In the following table you will find 8 crystals that contain oxygen together with their electronic permittivity, longitudinal speed of sound and linear thermal expansion coefficient at 300 K. All of these numbers were calculated with PBEsol in VASP 6.6.1.

| crystal | structure | electronic relative permittivity | longitudinal speed of sound (km/s) | linear thermal expansion at 300 K (×10⁻⁶/K) |
|---|---|---|---|---|
| Ba2CuIO2 | R-3m | 4.2 | 3.52 | 11.64 |
| SiO2 | P4_32_12 | 2.3 | 5.49 | 28.29 |
| HfGeO4 | I4_1md | 4.8 | 6.68 | 4.31 |
| ScGa2Cu3O6 | C2/m | 6.1 | 6.35 | 5.48 |
| Ga2O3 | C2/m | 4.1 | 6.73 | 5.07 |
| LiO | P6_3/mmc | 3.2 | 7.94 | 24.39 |
| NaInO2 | R-3m | 3.9 | 5.58 | 13.97 |
| SiO2 | Pa-3 | 4.0 | 11.85 | 4.77 |

Crystals with a larger linear thermal expansion coefficient at 300 K mostly have a lower electronic permittivity. The tendency does not hold for Ba2CuIO2 and SiO2 (Pa-3). The linear thermal expansion coefficient at 300 K of Ba2CuIO2 is 11.64 ×10⁻⁶/K and that of SiO2 (Pa-3) is 4.77 ×10⁻⁶/K, but the electronic permittivity of Ba2CuIO2, 4.2, is higher than the 4.0 of SiO2 (Pa-3). The highest electronic permittivity in the table belongs to ScGa2Cu3O6, at 6.1, and the lowest to SiO2 (P4_32_12), at 2.3.